# Results for crystals that contain tantalum, maximum zone-centre phonon frequency without LO shift, mean nearest-neighbour distance and density of states near the Fermi level

The table below lists the maximum zone-centre phonon frequency without LO shift, mean nearest-neighbour distance and density of states near the Fermi level of 12 crystals that contain tantalum, all calculated with r2SCAN in the unnamed code.

```
crystal   structure  max. phonon at Γ, no LO shift (cm⁻¹)  mean nearest-neighbour distance (Å)  DOS within 0.2 eV of the Fermi level (states/eV per atom)
TaCo6W        P-6m2                                313.32                                2.460                                                      0.879
TaWGe4       P4/mmm                                255.76                                2.715                                                      0.262
Ti2TaAl5     P4/mmm                                342.16                                2.773                                                      0.469
Ta3Au         Pm-3n                                226.85                                2.682                                                      1.383
TaCu2        P6/mmm                                254.90                                2.500                                                      0.318
Ta3MoC2        P3m1                                657.76                                2.164                                                      0.290
TaAlNiRu       P4mm                                342.79                                2.594                                                      0.890
Ta3Mo3N4       P4mm                                612.97                                2.173                                                      0.304
HfTa2C3       P-3m1                                656.28                                2.249                                                      0.249
TaV3C4        Pm-3m                                747.02                                2.124                                                      0.530
TiTaW2       P4/mmm                                268.44                                2.771                                                      1.186
Ta3W          Fm-3m                                182.43                                2.826                                                      0.995
```

The maximum zone-centre phonon frequency without LO shift spans from 182.43 cm⁻¹ for Ta3W up to 747.02 cm⁻¹ for TaV3C4. On the whole, a higher maximum zone-centre phonon frequency without LO shift goes along with a smaller mean nearest-neighbour distance in this set. This does not hold for Ti2TaAl5 and TaCu2: the maximum zone-centre phonon frequency without LO shift of Ti2TaAl5 is higher (342.16 cm⁻¹ compared with 254.90 cm⁻¹), but its mean nearest-neighbour distance is larger, 2.773 Å against 2.500 Å. The same happens with TaAlNiRu and TaCo6W, where TaAlNiRu has a higher maximum zone-centre phonon frequency without LO shift of 342.79 cm⁻¹ against 313.32 cm⁻¹ for TaCo6W and still ends up with a larger mean nearest-neighbour distance, 2.594 Å as opposed to 2.460 Å. Splitting the table, the 3 crystals that contain carbon come to a mean maximum zone-centre phonon frequency without LO shift of 687.02 cm⁻¹, and the others to 311.07 cm⁻¹.